# Calculated ionisation energy, minimum direct gap and electron affinity for films with (11-20) faces

Calculated with r2SCAN+D3(BJ) in the unnamed code, the ionisation energy, minimum direct gap and electron affinity of 10 films with (11-20) faces are collected in the table below. Structures come from a prior relaxation with r2SCAN.

```
crystal,crystal structure,film,ionisation energy (eV),minimum direct gap (eV),electron affinity (eV)
CdSnO3(11-20),R-3,11.0 Å,7.0,1.6,5.4
In5P3N2(11-20),R3m,7.8 Å,5.4,0.9,4.5
ZnCdSeS(11-20),R3m,10.0 Å,6.0,2.0,4.0
Ga3InSb2As2(11-20),P3m1,10.7 Å,4.9,0.9,4.0
In3AsP2(11-20),P3m1,8.5 Å,5.3,1.5,3.9
Zn2Cd3Se2S3(11-20),R3m,6.1 Å,6.0,2.2,3.8
Zn5Te4Se(11-20),R3m,6.4 Å,5.5,2.3,3.6
ZnCdTe2(11-20),P3m1,11.0 Å,5.5,2.1,3.5
LuGaO3(11-20),R3c,5.4 Å,6.6,3.2,3.4
ScGa3C3(11-20),P-6m2,6.9 Å,3.8,0.7,3.3
```

In most pairs, the crystal with the higher ionisation energy also has the larger minimum direct gap. CdSnO3(11-20) and Zn5Te4Se(11-20) run against this tendency: CdSnO3(11-20) has the higher ionisation energy (7.0 eV against 5.5 eV), yet its minimum direct gap is smaller, 1.6 eV against 2.3 eV.